# Calculated net spin moments per atom of crystals that contain cadmium

We calculated the net spin moments per atom of 7 crystals that contain cadmium with PBE in VASP 6.6.1. The table collects the results. Prior to these calculations, the structures were relaxed with LDA. Mean atomic masses are taken from the formulas, not from the calculations. Calculations of this kind do not establish that each of these crystals can be prepared, and some are purely hypothetical.

```
crystal	net moment per atom (μB)	mean atomic mass (u)
CdNi4HgO8 (F-43m)	0.28	48
MgCdNi4O8 (F-43m)	0.28	36
ZnCdNi4O8 (F-43m)	0.29	39
CaCdNi4O8 (F-43m)	0.29	37
CdNiO2 (P3m1)	0.50	51
MnCd2NiO4 (P3m1)	0.84	50
MnCdO2 (P3m1)	1.21	50
```

In general, the mean atomic mass is higher for crystals whose net spin moment per atom is larger. One exception is CaCdNi4O8, whose net spin moment per atom (0.29 μB) is larger than that of CdNi4HgO8 (0.28 μB) while its mean atomic mass (37 u) is lower than that of CdNi4HgO8 (48 u).